Below are gap between filled and empty levels and maximum atomic spin moment for 10 point defects in crystals that contain oxygen. Every value comes from PBEsol calculations done in GPAW 26.7.0 with local orbitals.

| crystal | crystal structure | defect | gap between filled and empty levels (eV) | max. spin moment of an atom (μB) |
|---|---|---|---|---|
| Fe2S3O12 | R-3 | Al-doped, cell of 34 atoms | 0.90 | 4.0 |
| FeBO3 | R-3c | B vacancy, cell of 39 atoms | 0.22 | 3.7 |
| BiFeO3 | R3c | Bi vacancy, cell of 29 atoms | 0.00 | 3.5 |
| Si2SnO6 | C2 | Sn vacancy, cell of 35 atoms | 0.22 | 0.5 |
| SrBi2O6 | P-31m | N-doped, cell of 27 atoms | 1.05 | 0.3 |
| TiGe3O8 | C2/m | 6.25% N | 0.66 | 0.3 |
| Si2N2O | Cmc2_1 | 25% P | 0.70 | 0.3 |
| Si3GeO8 | P2/m | 6.25% P | 0.09 | 0.3 |
| SiGeO4 | C222_1 | Sb-doped, cell of 24 atoms | 0.44 | 0.2 |
| Zn2GeSnO6 | R3 | Zn-on-Ge antisite, cell of 40 atoms | 0.00 | 0.1 |

Plotted against each other, gap between filled and empty levels and maximum atomic spin moment scatter without a clear trend in this set.